Listed below are 7 crystals that contain sulfur together with their density of states near the Fermi level and mean nearest-neighbour distance. These values were obtained from calculations with PBEsol performed in GPAW.

```
crystal            DOS within 0.2 eV of the Fermi level (states/eV per atom)  mean nearest-neighbour distance (Å)
CdCu3S4 (Amm2)                                                         0.790                                2.271
CuS (zinc blende)                                                      0.790                                2.225
TiMo2S4 (C2/m)                                                         0.655                                2.396
TaS (WC type)                                                          0.597                                2.497
WS2 (rutile)                                                           0.520                                2.354
AuS (rock salt)                                                        0.450                                2.599
ScBi2S4I (P4/mmm)                                                      0.156                                2.754
```

In most cases, a higher density of states near the Fermi level was accompanied by a smaller mean nearest-neighbour distance. This did not hold for TiMo2S4 and WS2. The density of states near the Fermi level of TiMo2S4, 0.655 states/eV per atom, exceeded that of WS2, 0.520 states/eV per atom, but the mean nearest-neighbour distance of TiMo2S4 was larger, at 2.396 Å against 2.354 Å.